Comparison of crystals that contain iodine by band gap, maximum zone-centre phonon frequency without LO shift and mean nearest-neighbour distance

The table below lists the band gap, maximum zone-centre phonon frequency without LO shift and mean nearest-neighbour distance of 9 crystals that contain iodine. All values were calculated with PBE in GPAW. A word of caution: whether all of these crystals can be made is not something these calculations show. Some of them have never left the paper.

```
crystal            band gap (eV)  max. phonon at Γ, no LO shift (cm⁻¹)  mean nearest-neighbour distance (Å)
Cs5RbI6 (P2/m)              3.62                                  69.3                                 3.99
Cs2InAgI6 (Fm-3m)           0.00                                 114.8                                 3.24
RbGeIBr2 (P4/mmm)           0.43                                  71.0                                 3.05
NaAlAsI (Fmmm)              1.13                                 378.4                                 2.78
CaMgAsI (Pmm2)              1.07                                 325.5                                 2.76
Na4IN (P-6m2)               0.00                                 285.2                                 2.74
LiCuHgI4 (P222)             0.75                                 279.7                                 2.70
LiGaAsI (R3m)               0.71                                 359.0                                 2.58
Li2CuTeS3I (Cm)             1.18                                 366.5                                 2.42
```

The highest maximum zone-centre phonon frequency without LO shift in the table belongs to NaAlAsI, at 378.4 cm⁻¹. At the other end, Cs5RbI6 has the lowest maximum zone-centre phonon frequency without LO shift, at 69.3 cm⁻¹. The maximum zone-centre phonon frequency without LO shift mostly runs against the mean nearest-neighbour distance. Crystals whose mean nearest-neighbour distance is larger generally show a lower maximum zone-centre phonon frequency without LO shift.

There are exceptions, NaAlAsI among them. Its mean nearest-neighbour distance (2.78 Å) is larger than that of LiCuHgI4 (2.70 Å), while its maximum zone-centre phonon frequency without LO shift (378.4 cm⁻¹) is higher than that of LiCuHgI4 (279.7 cm⁻¹). If you separate out the 3 crystals that contain arsenic, their mean maximum zone-centre phonon frequency without LO shift comes to 354.3 cm⁻¹. The remaining crystals have a mean of 197.8 cm⁻¹.